For 10 crystals of four elements, we calculated the minimum direct gaps with PBE+U, using GPAW. The results are collected in the following table. For the geometry, we used structures that had already been relaxed with PBEsol. The column with the mean atomic mass needs no calculation, since the formula alone determines it.

| crystal | mean atomic mass (u) | minimum direct gap (eV) |
|---|---|---|
| SrZnTeO (Cmcm) | 74.15 | 0.685 |
| Mg2Cd3Hg3O8 (Pm) | 69.73 | 0.157 |
| KTa2AgO6 (R32) | 60.49 | 2.168 |
| Cu2PtWO6 (R-3) | 60.20 | 0.439 |
| Ti2SnPbO6 (Fm-3m) | 51.76 | 1.277 |
| ScCuW2O8 (P2) | 50.35 | 1.385 |
| ScInCu2O4 (P-3m1) | 43.86 | 1.858 |
| CsRbNiF6 (F-43m) | 43.45 | 2.642 |
| AlInCu2O4 (P2/m) | 41.61 | 1.484 |
| CsKNiF6 (F-43m) | 38.30 | 2.630 |

On the whole, a higher mean atomic mass tends to come with a smaller minimum direct gap. An exception: KTa2AgO6 has a mean atomic mass of 60.49 u and ScCuW2O8 one of 50.35 u, so the mean atomic mass of KTa2AgO6 is higher. Even so, the minimum direct gap of KTa2AgO6 (2.168 eV) is larger than that of ScCuW2O8 (1.385 eV). CsRbNiF6 has the largest minimum direct gap of all entries (2.642 eV), while Mg2Cd3Hg3O8 has the smallest (0.157 eV). A similar mean atomic mass does not guarantee a similar minimum direct gap. KTa2AgO6 and Cu2PtWO6 have 60.49 u and 60.20 u, but 2.168 eV and 0.439 eV.